Table of Fermi velocity and density of states near the Fermi level for crystals with the rock-salt structure

The following table holds results for 6 crystals with the rock-salt structure, namely their Fermi velocity and density of states near the Fermi level. These were computed with LDA in SIESTA. The calculations start from structures that were relaxed earlier with PBE. No calculation is involved in the mean atomic mass, which is obtained from the formula.

```
crystal  mean Fermi velocity (×10⁵ m/s)  DOS within 0.2 eV of the Fermi level (states/eV per atom)  mean atomic mass (u)
NbN                                8.71                                                        0.5                  53.5
VN                                 4.38                                                        0.8                  32.5
ZrC                                5.62                                                        0.2                  51.6
TiN                                7.13                                                        0.4                  30.9
ZrN                               10.40                                                        0.3                  52.6
HfP                                8.82                                                        0.4                 104.7
```

As a general tendency, the Fermi velocity and the mean atomic mass rise together: crystals whose Fermi velocity is higher usually have a higher mean atomic mass. This does not hold for TiN and VN. Although TiN has the higher Fermi velocity of the two (7.13 ×10⁵ m/s against 4.38 ×10⁵ m/s), its mean atomic mass is lower, at 30.9 u against 32.5 u. A similar Fermi velocity does not mean a similar mean atomic mass here. The Fermi velocity is 8.71 ×10⁵ m/s for NbN and 8.82 ×10⁵ m/s for HfP, while the mean atomic mass is 53.5 u and 104.7 u. Of the crystals in the table, ZrN has the highest Fermi velocity, at 10.40 ×10⁵ m/s, and VN has the lowest, at 4.38 ×10⁵ m/s.